The minimum direct gap and effective electron mass of crystals that contain tungsten

The table below lists the minimum direct gap and effective electron mass of 6 crystals that contain tungsten, which I calculated with r2SCAN+rVV10 in VASP. The crystal structures had been relaxed beforehand with a different method, r2SCAN.

```
crystal,structure,minimum direct gap (eV),electron mass (mₑ)
WPbO4,P2_13,4.8,2.99
WSnO4,P2_13,3.8,4.29
WSnO5,I4mm,2.8,1.34
ZrWO5,I4mm,1.8,0.47
WSnO4,Pnna,1.3,2.87
Li2TiWO6,P4/mmm,1.2,0.28
```

I find the largest effective electron mass for WSnO4 (P2_13), at 4.29 mₑ, and the smallest for Li2TiWO6, at 0.28 mₑ. On the whole, crystals with a larger minimum direct gap also have a larger effective electron mass, though the rule is not strict. Compare WPbO4 and WSnO4 (P2_13). The minimum direct gap is 4.8 eV for WPbO4 and 3.8 eV for WSnO4 (P2_13), the effective electron mass 2.99 mₑ and 4.29 mₑ. Here the crystal with the larger minimum direct gap has the smaller effective electron mass, contrary to the trend. Of the crystals in the table, 3 contain tin. Their mean effective electron mass is 2.83 mₑ, against 1.25 mₑ for the remaining ones.